This table collects the transverse speeds of sound of 11 crystals that contain zinc. The values come from PBEsol calculations carried out in VASP. The mean atomic mass follows directly from each formula and is not a calculated quantity.

```
crystal             transverse speed of sound (km/s)  mean atomic mass (u)
ZnCd2HgTe4 (Cm)                                  1.6                   125
ZnInAgTe3 (Cm)                                   1.7                   112
ZnCd3TeS3 (R3m)                                  1.9                    78
Na4ZnCdS4 (I222)                                 2.0                    40
Zn4TeO3 (P-43m)                                  2.1                    55
Zn3TeSeS (P3m1)                                  2.3                    72
Zn3Ni (Cu3Au type)                               2.4                    64
ZnCdO2 (P4/mmm)                                  2.7                    52
MgZnS2 (P3m1)                                    2.8                    38
CaZn5 (P6/mmm)                                   2.8                    61
MgZnO2 (P-6m2)                                   3.4                    30
```

The transverse speed of sound ranges from 1.6 km/s for ZnCd2HgTe4 to 3.4 km/s for MgZnO2. The mean atomic mass and the transverse speed of sound broadly move in opposite directions across the table. Zn3Ni and Na4ZnCdS4 depart from this. Zn3Ni has the higher mean atomic mass (64 u against 40 u), yet its transverse speed of sound is higher (2.4 km/s against 2.0 km/s). Dividing the table by whether the crystals contain tellurium gives 5 crystals with a mean transverse speed of sound of 1.9 km/s and a remainder with a mean of 2.7 km/s.